## Computed Fermi velocity and density of states near the Fermi level of crystals of two elements

Below are the Fermi velocity and density of states near the Fermi level of 10 crystals of two elements. These were computed, not measured. We used PBEsol as run in FLEUR MaX-R8.1. Before these calculations, the structures were relaxed with PBE. Unlike the other columns, the mean atomic mass was not computed. It was derived from the formula.

```
crystal	structure	mean atomic mass (u)	mean Fermi velocity (×10⁵ m/s)	DOS within 0.2 eV of the Fermi level (states/eV per atom)
GaFe3	Fm-3m	59.3	2.5	0.9
Pd2Pt	Immm	136.0	2.8	2.1
CoRh	R-3m	80.9	3.5	1.5
Li2La	P6/mmm	50.9	3.5	1.1
NiH	rock salt	29.9	4.1	0.4
ZnTe	NiAs type	96.5	5.1	0.3
IrRu	WC type	146.6	5.1	1.0
IrRu	R-3m	146.6	6.8	0.9
LuBi	rock salt	192.0	7.1	0.2
WMo	Cmmm	139.9	7.6	0.5
```

Of all the crystals, WMo reached the highest Fermi velocity: 7.6 ×10⁵ m/s. GaFe3 had the lowest Fermi velocity: 2.5 ×10⁵ m/s. We saw a tendency in the table. Where the Fermi velocity was higher, the mean atomic mass was mostly higher too. The tendency failed for NiH and Pd2Pt. NiH had a higher Fermi velocity (4.1 ×10⁵ m/s against 2.8 ×10⁵ m/s). But its mean atomic mass of 29.9 u was lower than the 136.0 u of Pd2Pt.